For 6 crystals of space group I222, the table gives the shear modulus, bulk modulus and lattice parameter a that PET-OMat-S calculations in UPET yield.

| crystal | shear modulus (GPa) | bulk modulus (GPa) | a (Å) |
|---|---|---|---|
| Ba4MgZnAs4 | 17.79 | 35.87 | 6.6646 |
| K4CrCuS4 | 10.56 | 25.51 | 6.1356 |
| BaTiAg2S4 | 14.26 | 35.52 | 6.5453 |
| Li2VSe2 | 11.85 | 27.74 | 5.5343 |
| K4MnZnTe4 | 7.80 | 16.51 | 6.9780 |
| Li6MnCoN4 | 61.90 | 91.38 | 4.7144 |

The shear modulus ranges from 7.80 GPa for K4MnZnTe4 to 61.90 GPa for Li6MnCoN4. The order by bulk modulus and the order by shear modulus agree for every crystal in the table.